# Table: Debye temperature, bulk modulus, elastic constant C44 and entropy at 298 K of crystals of space group P6_3/mmc

Below are 8 crystals of space group P6_3/mmc. Their Debye temperature, bulk modulus, elastic constant C44 and entropy at 298 K come from calculations with PET-OMAD-S, run in UPET 0.3.1.

| crystal | elastic Debye temperature (K) | bulk modulus (GPa) | C44 (GPa) | entropy at 298 K (J/(K·mol of atoms)) |
|---|---|---|---|---|
| OsB2 | 575.35 | 304 | 195 | 15 |
| AlCuO2 | 599.26 | 180 | 33 | 17 |
| GaAuO2 | 354.81 | 167 | 34 | 23 |
| Li3Sb | 335.48 | 29 | 14 | 27 |
| Ti2Sn | 360.50 | 114 | 45 | 31 |
| Na3Sb | 232.01 | 20 | 9 | 42 |
| KCuTe | 225.20 | 31 | 13 | 44 |
| K3Sb | 157.54 | 12 | 4 | 51 |

For most crystals here, the Debye temperature and the entropy at 298 K change in opposite directions. A higher Debye temperature usually comes with a lower entropy at 298 K. The tendency does not hold everywhere. Take AlCuO2 and OsB2. The Debye temperature of AlCuO2 is 599.26 K and that of OsB2 is 575.35 K, so AlCuO2 has the higher Debye temperature. Even so, the entropy at 298 K of AlCuO2 is higher than that of OsB2, 17 J/(K·mol of atoms) compared with 15 J/(K·mol of atoms). Of all the crystals here, K3Sb has the highest entropy at 298 K, with 51 J/(K·mol of atoms). The lowest entropy at 298 K is found for OsB2, with 15 J/(K·mol of atoms).